Ionisation energy, electron affinity and band gap of sheets that contain hafnium: calculated values

Please find below the ionisation energy, electron affinity and band gap of 12 sheets that contain hafnium, which I calculated with LDA in GPAW. The structures were not relaxed in these calculations but had been relaxed with r2SCAN+D3(BJ) before.

```
crystal             form  ionisation energy (eV)  electron affinity (eV)  band gap (eV)
Hf2TeSeS2   single layer                   5.195                   5.154            0.0
HfS3            3 layers                   6.038                   5.162            0.9
Hf2Se3S     single layer                   5.874                   5.324            0.5
HfSe2           2 layers                   5.728                   5.333            0.4
Zr2HfSe6    single layer                   5.824                   5.344            0.5
HfS2        single layer                   6.535                   5.382            1.2
ZrHf2Se6        2 layers                   5.737                   5.407            0.3
ZrHf2Se2S4      2 layers                   6.149                   5.428            0.7
Hf3SeS5         2 layers                   6.380                   5.482            0.9
ZrHfSe3S        2 layers                   5.891                   5.496            0.4
ZrHfSn2S8   single layer                   6.781                   5.593            1.2
Zr2Hf3S10       2 layers                   6.560                   5.623            0.9
```

Crystals with a larger electron affinity tend, on the whole, to have a higher ionisation energy as well. For ZrHf2Se6 and HfS3 the tendency is reversed. The electron affinity is 5.407 eV for ZrHf2Se6 and 5.162 eV for HfS3, while the ionisation energy is 5.737 eV and 6.038 eV, so that the ionisation energy of ZrHf2Se6 is lower despite its larger electron affinity. A further exception concerns ZrHfSe3S and HfS2: ZrHfSe3S has the larger electron affinity of the two (5.496 eV against 5.382 eV), yet its ionisation energy is lower than that of HfS2 (5.891 eV against 6.535 eV). The electron affinity is largest for Zr2Hf3S10 and smallest for Hf2TeSeS2, at 5.623 eV and 5.154 eV. Averaged over the 6 crystals that contain zirconium, the electron affinity is 5.482 eV. For the remaining crystals it is 5.306 eV.